The table lists 6 single layers that contain sulfur with their work function, mean nearest-neighbour distance and net spin moment per atom. All values were calculated with PBEsol in the unnamed code.

```
crystal        work function (eV)  mean nearest-neighbour distance (Å)  net moment per atom (μB)
Ga2Ni2S4BrCl3                 5.7                                2.307                     0.009
HfTiVS6                       5.8                                2.389                     0.096
ZrTiVS6                       5.7                                2.389                     0.071
HfVS4                         5.8                                2.401                     0.169
LaNdS6                        6.1                                2.712                     0.349
VCr2Te4S2                     4.7                                2.408                     0.173
```

On the whole, the net spin moment per atom is larger where the mean nearest-neighbour distance is larger. This is a tendency, not a law. Of all entries, LaNdS6 has the largest net spin moment per atom (0.349 μB). At the other end stands Ga2Ni2S4BrCl3, with 0.009 μB.